Calculated minimum direct gaps of crystals that contain sodium

This page gathers minimum direct gaps for 7 crystals that contain sodium. None of these numbers are measured. They come from AM05 calculations run in Quantum ESPRESSO 7.5. Before running these calculations, we relaxed all structures with PBE. Unlike the other columns, the mean atomic mass is taken from the formula and not from the calculations.

| crystal | structure | mean atomic mass (u) | minimum direct gap (eV) |
|---|---|---|---|
| NaLiB2O4 | I-4 | 14.4 | 6.7 |
| NaLiSO4 | P6_3 | 18.0 | 5.1 |
| NaLiI6O16 | P-4 | 43.6 | 3.1 |
| NaBiTe2 | R-3m | 121.8 | 1.3 |
| NaLaZr2O6 | Fm-3m | 44.0 | 2.8 |
| NaLaZr2O6 | I-42m | 44.0 | 3.7 |
| NaBr | rock salt | 51.4 | 4.1 |

On the whole, a higher mean atomic mass goes with a smaller minimum direct gap in this table. Expect some exceptions. Not every pair follows this. For NaBr the mean atomic mass is 51.4 u and the minimum direct gap is 4.1 eV. For NaLiI6O16 they are 43.6 u and 3.1 eV. So the higher mean atomic mass here comes with the larger minimum direct gap. The largest minimum direct gap in the table belongs to NaLiB2O4 (6.7 eV). The smallest minimum direct gap belongs to NaBiTe2 (1.3 eV). The 3 crystals that contain lithium have a mean minimum direct gap of 5.0 eV. For the others the mean is 3.0 eV.